We compute the work function and density of states near the Fermi level of 6 films with (0001) faces that contain silicon with revPBE, using GPAW, and collect the results in the table. We take the crystal structures as relaxed with PBEsol and do not relax them again.

| crystal | crystal structure | film | work function (eV) | DOS within 0.2 eV of the Fermi level (states/eV per atom) |
|---|---|---|---|---|
| NbVSi4(0001) | – | 8 Å, Nb at the surface | 3.6 | 0.746 |
| VWSi4(0001) | – | 8 Å, W at the surface | 4.3 | 0.545 |
| NbSi2(0001) | P6_422 | 13.1 Å | 3.9 | 0.649 |
| VSi2(0001) | – | 8 Å, V at the surface | 4.0 | 0.597 |
| TaVSi4(0001) | – | 8 Å, Ta at the surface | 3.7 | 0.699 |
| NiSi2(0001) | CdI2 type | 15.9 Å | 5.3 | 0.431 |

Ranked by the work function, the crystals stand in precisely the opposite order to their ranking by the density of states near the Fermi level. Of all entries, NiSi2(0001) has the largest work function, at 5.3 eV, and NbVSi4(0001) has the smallest, at 3.6 eV.